For each of 8 crystals that contain sulfur, the table gives the volume per atom, formation energy and minimum direct gap as calculated with SOGGA in VASP 6.6.1.

| crystal | structure | volume per atom (Å³) | formation energy (eV/atom) | minimum direct gap (eV) |
|---|---|---|---|---|
| Zn3BeSeS3 | R3m | 18.417 | -0.770 | 2.4 |
| Zn2BeSeS2 | I-4m2 | 18.247 | -0.763 | 2.4 |
| MgZn3SeS3 | R3m | 20.610 | -0.855 | 2.0 |
| MgZn2SeS2 | I-4m2 | 21.169 | -0.896 | 2.0 |
| Zn3CdSeS3 | R3m | 21.078 | -0.673 | 1.5 |
| Zn2CdSeS2 | I-4m2 | 21.815 | -0.647 | 1.3 |
| PtS | P4_2/mmc | 18.089 | -0.431 | 0.5 |
| In4SeC2S | I-4 | 20.867 | 0.214 | 0.5 |

- Crystals with a larger minimum direct gap tend to have a lower formation energy.
- A deviation: Zn3BeSeS3 has minimum direct gap 2.4 eV and formation energy -0.770 eV/atom, while MgZn2SeS2 has minimum direct gap 2.0 eV and formation energy -0.896 eV/atom. Although the minimum direct gap of Zn3BeSeS3 is larger, its formation energy is higher.
- Comparison of Zn2BeSeS2 with MgZn3SeS3 gives a further exception. For minimum direct gap, Zn2BeSeS2 gives 2.4 eV and MgZn3SeS3 gives 2.0 eV, so Zn2BeSeS2 has the larger minimum direct gap. For formation energy, Zn2BeSeS2 gives -0.763 eV/atom and MgZn3SeS3 gives -0.855 eV/atom, so the formation energy of Zn2BeSeS2 is higher.
- The formation energy is highest for In4SeC2S and lowest for MgZn2SeS2, at 0.214 eV/atom and -0.896 eV/atom respectively.